Here we collect 14 films that contain tungsten together with their surface energy, work function and density of states near the Fermi level. Every value was calculated with PBEsol, using SIESTA.

| crystal | crystal structure | film | surface energy (J/m²) | work function (eV) | DOS within 0.2 eV of the Fermi level (states/eV per atom) |
|---|---|---|---|---|---|
| WO2(001) | P4_2/mnm | 5.3 Å | 1.60 | 3.69 | 0.19 |
| WSiC2(11-20) | P6_3mc | 6.2 Å | 2.32 | 4.70 | 0.39 |
| W2SiC(11-20) | P-6m2 | 8.9 Å | 3.00 | 4.25 | 0.41 |
| TaWN2(11-20) | P3m1 | 9.1 Å | 1.46 | 4.11 | 0.43 |
| W3Si5Ge(010) | Fmm2 | 13.7 Å | 2.70 | 4.30 | 0.45 |
| WP(100) | I4_1md | 4.8 Å | 2.74 | 4.79 | 0.52 |
| Ti2WSi6(001) | C222 | 12.9 Å | 2.31 | 3.64 | 0.61 |
| WMoSi3Ge(110) | P4mm | 6.8 Å | 2.41 | 4.26 | 0.65 |
| WMoN(11-20) | R3m | 5.7 Å | 3.20 | 3.88 | 0.68 |
| TiAl4W(010) | Amm2 | 7.6 Å | 2.01 | 4.16 | 0.72 |
| Nb2W3(010) | Fmmm | 9.0 Å | 3.24 | 4.32 | 0.75 |
| Ni4WMo(100) | C2/m | 15.2 Å | 3.24 | 4.89 | 0.92 |
| TaWMo(100) | Fmm2 | 8.0 Å | 4.00 | 3.50 | 0.98 |
| WMo6(110) | C2/m | 4.3 Å | 3.44 | 4.00 | 1.21 |

If we compare two crystals, the one with the higher density of states near the Fermi level will in most cases also have the higher surface energy. TiAl4W(010) and W2SiC(11-20) go against the tendency. Although the density of states near the Fermi level of TiAl4W(010) is higher (0.72 states/eV per atom versus 0.41 states/eV per atom), its surface energy is lower than that of W2SiC(11-20) (2.01 J/m² versus 3.00 J/m²). If we take the 5 crystals that contain molybdenum, their density of states near the Fermi level averages 0.89 states/eV per atom. For the rest of the table the average is 0.50 states/eV per atom.